Table of effective electron mass and band gap for crystals that contain caesium

The effective electron mass and band gap in this table rest on calculations with LDA in GPAW and cover 12 crystals that contain caesium. The crystal structures come from an earlier relaxation with a different method, PBEsol. The formula of each crystal fixes its mean atomic mass, so this column is not a calculated result.

| crystal | electron mass (mₑ) | mean atomic mass (u) | band gap (eV) |
|---|---|---|---|
| Cs4HgP2 (R-3m) | 0.290 | 113 | 0.638 |
| Cs2AgSbCl6 (Fm-3m) | 0.344 | 71 | 1.056 |
| CsRbAu2Te2 (Pmm2) | 0.377 | 145 | 0.896 |
| CsLiTa2O6 (Fm-3m) | 0.390 | 60 | 2.003 |
| Cs2TeCl6 (Fm-3m) | 0.584 | 67 | 2.485 |
| Cs2SeCl6 (Fm-3m) | 0.586 | 62 | 2.529 |
| CsPTeH2O3 (Cm) | 0.619 | 43 | 2.549 |
| CsRbNaYCl6 (F-43m) | 0.841 | 54 | 4.913 |
| CsCdAs3O6 (R3) | 0.889 | 51 | 2.417 |
| Cs4HfGeCl12 (R-3m) | 1.008 | 67 | 2.399 |
| Cs4ZrGeCl12 (R-3m) | 1.025 | 62 | 2.406 |
| CsReO4 (I4_1/amd) | 2.131 | 64 | 4.122 |

As a rule, the band gap is smaller where the mean atomic mass is higher, with some exceptions. One exception involves Cs2TeCl6 and CsLiTa2O6. The mean atomic mass of Cs2TeCl6 (67 u) exceeds that of CsLiTa2O6 (60 u), while its band gap (2.485 eV) is larger than that of CsLiTa2O6 (2.003 eV). The table places CsRbNaYCl6 at the top in band gap with 4.913 eV and Cs4HgP2 at the bottom with 0.638 eV.